For 11 crystals that contain rhodium, the density of states near the Fermi level and Fermi velocity were computed with LDA in GPAW, and the results appear in the table. The atomic positions and cells came from an earlier relaxation with r2SCAN. The mean atomic mass in the table was not a result of the calculations. It followed directly from the chemical formula.

| crystal | structure | DOS within 0.2 eV of the Fermi level (states/eV per atom) | mean Fermi velocity (×10⁵ m/s) | mean atomic mass (u) |
|---|---|---|---|---|
| NiPt2Rh | P3m1 | 1.840 | 2.64 | 137.9 |
| Rh2Ir | Immm | 1.126 | 4.96 | 132.7 |
| PdRh2 | Immm | 1.788 | 3.14 | 104.1 |
| Rh2Ru | Immm | 0.956 | 4.96 | 102.3 |
| RhRu3 | Pmm2 | 0.899 | 5.06 | 101.5 |
| TaCo2Rh | P4/mmm | 0.884 | 3.04 | 100.4 |
| VRh2Sn | I4/mmm | 0.962 | 2.09 | 93.9 |
| NiRh2 | Immm | 1.703 | 2.69 | 88.2 |
| Al2RhIr | P4/mmm | 0.288 | 4.46 | 87.3 |
| AlRh | CsCl type | 0.287 | 5.55 | 64.9 |
| Al2CuRh | P4mm | 0.418 | 4.86 | 55.1 |

Broadly, the crystals with the higher densities of states near the Fermi level were also those with the higher mean atomic masses. A counterexample came from NiRh2 and Rh2Ru: with 1.703 states/eV per atom the density of states near the Fermi level of NiRh2 was higher than the 0.956 states/eV per atom of Rh2Ru, but its mean atomic mass of 88.2 u was lower than 102.3 u. No crystal in the table exceeded the density of states near the Fermi level of NiPt2Rh, which came to 1.840 states/eV per atom, and none fell below the 0.287 states/eV per atom of AlRh.